For 11 point defects in crystals that contain nitrogen, the maximum shift of a host atom, outward shift of the neighbours and defect formation energy listed here come from calculations with PET-OMat-S+D3(BJ), carried out in UPET.

```
crystal     crystal structure                                             defect  max. shift of a host atom (Å)  mean outward shift of neighbours (Å)  defect formation energy (eV)
ScAl2In3N6                 Cm  Al-on-In antisite (site 3 of 3), cell of 36 atoms                           0.23                                -0.217                        -2.483
Si2GeN4                P2_1/m                Si-on-Ge antisite, cell of 28 atoms                           0.08                                -0.079                        -2.470
InN               zinc blende                        N vacancy, cell of 31 atoms                           0.07                                -0.066                         1.150
Ge3N4                  P6_3/m          N vacancy (site 1 of 2), cell of 27 atoms                           0.10                                -0.095                         2.228
GaAlN2                  P-4m2                        N vacancy, cell of 31 atoms                           0.09                                -0.031                         3.722
YSc2InN4                  R3m                 In-on-Y antisite, cell of 32 atoms                           0.03                                 0.001                         3.931
Si3Ge3N8                   R3         N vacancy (next to 3 Si), cell of 27 atoms                           0.12                                 0.013                         4.826
Sc5In2N7                 C2/m                       In vacancy, cell of 27 atoms                           0.11                                 0.094                         4.843
AlIn5N6                  P3m1         In vacancy (site 2 of 5), cell of 35 atoms                           0.14                                 0.136                         6.338
Ge2SiN4                 I-42d                       Ge vacancy, cell of 27 atoms                           0.13                                 0.053                         8.218
ZrNCl                    R-3m                       Zr vacancy, cell of 23 atoms                           0.12                                 0.084                        12.460
```

At one end of the range stands the In vacancy in AlIn5N6, whose outward shift of the neighbours of 0.136 Å is the largest here. At the other end is the Al-on-In antisite in ScAl2In3N6, with -0.217 Å. Broadly speaking, a higher defect formation energy goes hand in hand with a larger outward shift of the neighbours in this table. The comparison between the Ge vacancy in Ge2SiN4 and the In vacancy in Sc5In2N7 breaks the pattern. The defect formation energy is 8.218 eV for the Ge vacancy in Ge2SiN4 and 4.843 eV for the In vacancy in Sc5In2N7, but the outward shift of the neighbours of the Ge vacancy in Ge2SiN4, 0.053 Å, is smaller than the 0.094 Å found for the In vacancy in Sc5In2N7.

These are neutral defects, and their energies are measured against the pure elements with which atoms are exchanged.